# Calculated minimum optical phonon frequency, effective electron mass, maximum zone-centre phonon frequency without LO shift and electronic permittivity for crystals of four elements

Using VASP 6.6.1 and PBE, the minimum optical phonon frequency, effective electron mass, maximum zone-centre phonon frequency without LO shift and electronic permittivity were calculated for 6 crystals of four elements, as listed in the table below.

```
crystal,min. optical phonon at Γ (cm⁻¹),electron mass (mₑ),"max. phonon at Γ, no LO shift (cm⁻¹)",electronic relative permittivity
Mg2TiSnO6 (P4mm),-92.78,0.581,827.18,3.9
LuYV2O8 (I-4m2),100.93,1.191,883.91,4.3
Ca2ScTaO6 (Pmm2),54.28,0.922,786.55,4.4
BaCaSn2O6 (P4/mmm),-125.49,0.172,757.37,4.6
Li2AlGaO4 (C2/m),204.23,0.460,620.00,3.4
Mg2HfTiO6 (Pmm2),25.45,0.498,818.32,3.8
```

Crystals with a larger effective electron mass mostly have a higher maximum zone-centre phonon frequency without LO shift as well. It does not hold for Ca2ScTaO6 and Mg2TiSnO6. Here the crystal with the larger effective electron mass, Ca2ScTaO6 (0.922 mₑ against 0.581 mₑ), is also the one whose maximum zone-centre phonon frequency without LO shift is lower (786.55 cm⁻¹ against 827.18 cm⁻¹).

Imaginary phonon frequencies are shown in the table as negative numbers. Such a frequency means this form of the structure is not stable. Calculations of this type leave open whether every one of these crystals can be made, and some have only ever existed on paper.